The table below lists the density of states near the Fermi level, volume per atom and formation energy of 13 crystals of space group P-3m1, as calculated with HSE06 in the unnamed plane-wave code.

| crystal | DOS within 0.2 eV of the Fermi level (states/eV per atom) | volume per atom (Å³) | formation energy (eV/atom) |
|---|---|---|---|
| TiAlWC | 0.235 | 13.3 | −0.4593 |
| Zr2VC3 | 0.286 | 11.4 | −0.7641 |
| Y3Sb2S | 0.257 | 26.6 | −1.6379 |
| Zr2Nb4C3 | 0.610 | 14.8 | −0.6390 |
| Ti3C2 | 0.499 | 11.9 | −0.8918 |
| Zr3C2 | 0.433 | 15.5 | −0.8741 |
| Ga3Cu2 | 0.335 | 15.4 | −0.0608 |
| Al3Ni2 | 0.212 | 13.5 | −0.6774 |
| TiNbAlC | 0.223 | 14.0 | −0.7732 |
| Ta2VC3 | 0.289 | 10.3 | −0.6469 |
| Al3Co2 | 0.552 | 13.2 | −0.2182 |
| Ti3PO2 | 0.574 | 11.3 | −1.7980 |
| Nb2VC3 | 0.317 | 10.3 | −0.6057 |

The highest density of states near the Fermi level is found for Zr2Nb4C3 and the lowest for Al3Ni2. No clear connection between the density of states near the Fermi level and the volume per atom can be seen among these crystals.